### The ionisation energy and electron affinity of films with (110) faces, as calculated

Below, the ionisation energy and electron affinity are listed for 9 films with (110) faces. These values were obtained from calculations with r2SCAN in VASP. All structures used here had first been relaxed with PBE.

<table>
<tr><th>crystal</th><th>crystal structure</th><th>film</th><th>ionisation energy (eV)</th><th>electron affinity (eV)</th></tr>
<tr><td>SnO2(110)</td><td>I-42d</td><td>10.3 Å</td><td>8.178</td><td>6.1</td></tr>
<tr><td>Mg2As2O7(110)</td><td>C2/m</td><td>15.5 Å</td><td>7.993</td><td>4.3</td></tr>
<tr><td>ZnS(110)</td><td>zinc blende</td><td>5.8 Å</td><td>6.298</td><td>3.4</td></tr>
<tr><td>V2Mn2O7(110)</td><td>C2/m</td><td>15.3 Å</td><td>5.814</td><td>5.0</td></tr>
<tr><td>GaP(110)</td><td>zinc blende</td><td>11.7 Å</td><td>5.580</td><td>4.1</td></tr>
<tr><td>CuInS2(110)</td><td>I-42d</td><td>5.9 Å</td><td>5.347</td><td>4.2</td></tr>
<tr><td>CaO(110)</td><td>rock salt</td><td>3.4 Å</td><td>3.981</td><td>1.2</td></tr>
<tr><td>Mg2Pb(110)</td><td>antifluorite</td><td>14.7 Å</td><td>3.716</td><td>3.7</td></tr>
<tr><td>BaS(110)</td><td>rock salt</td><td>6.8 Å</td><td>3.591</td><td>2.1</td></tr>
</table>

The ionisation energy ranges from 3.591 eV for BaS(110) to 8.178 eV for SnO2(110). The ionisation energy and the electron affinity broadly rise together: the crystals with a higher ionisation energy mostly have a larger electron affinity. This does not hold for ZnS(110) and CuInS2(110). The ionisation energy of ZnS(110) is higher (6.298 eV against 5.347 eV), but its electron affinity is smaller, at 3.4 eV against 4.2 eV. Averaged over the 4 crystals that contain oxygen, the ionisation energy comes to 6.492 eV. The other crystals give a mean of 4.906 eV.